Calculated Fermi velocity, Poisson's ratio and Debye temperature of crystals that contain niobium

This table records the Fermi velocity, Poisson's ratio and Debye temperature calculated for 17 crystals that contain niobium. Quantum ESPRESSO 7.5 was used with PBEsol throughout.

| crystal | mean Fermi velocity (×10⁵ m/s) | Poisson's ratio | elastic Debye temperature (K) |
|---|---|---|---|
| HfNbC2 (P4/mmm) | 7.1 | 0.210 | 642.47 |
| ZrNbC2 (P4/mmm) | 6.7 | 0.210 | 752.79 |
| TaNbN2 (P-6m2) | 4.6 | 0.219 | 680.09 |
| NbRhIr2 (P4/mmm) | 6.1 | 0.243 | 472.50 |
| HfNbC2 (P-3m1) | 5.3 | 0.249 | 563.53 |
| NbP (NiAs type) | 3.7 | 0.258 | 552.65 |
| TaNbC2 (P-3m1) | 4.4 | 0.261 | 586.95 |
| NbS (WC type) | 5.9 | 0.269 | 532.97 |
| TaNbC (P3m1) | 3.5 | 0.288 | 458.15 |
| NbCd3 (Cu3Au type) | 4.9 | 0.289 | 304.55 |
| TaNbN (P3m1) | 6.5 | 0.291 | 463.23 |
| NbZn (P4/mmm) | 6.1 | 0.310 | 385.08 |
| NbPd3 (I4/mmm) | 4.6 | 0.316 | 391.95 |
| NbMo (Cmme) | 6.6 | 0.329 | 397.89 |
| Nb2Mo (I4/mmm) | 5.8 | 0.362 | 344.72 |
| TaNbNi2 (P4/mmm) | 3.9 | 0.386 | 299.37 |
| NbVMo (I4mm) | 4.6 | 0.399 | 314.06 |

The 3 crystals that contain molybdenum had a mean Poisson's ratio of 0.363, the others one of 0.271. Crystals with a higher Poisson's ratio mostly had a lower Debye temperature. The tendency did not hold for NbMo and NbCd3. NbMo had a Poisson's ratio of 0.329 and a Debye temperature of 397.89 K, while NbCd3 had 0.289 and 304.55 K, so the higher Poisson's ratio came with the higher Debye temperature.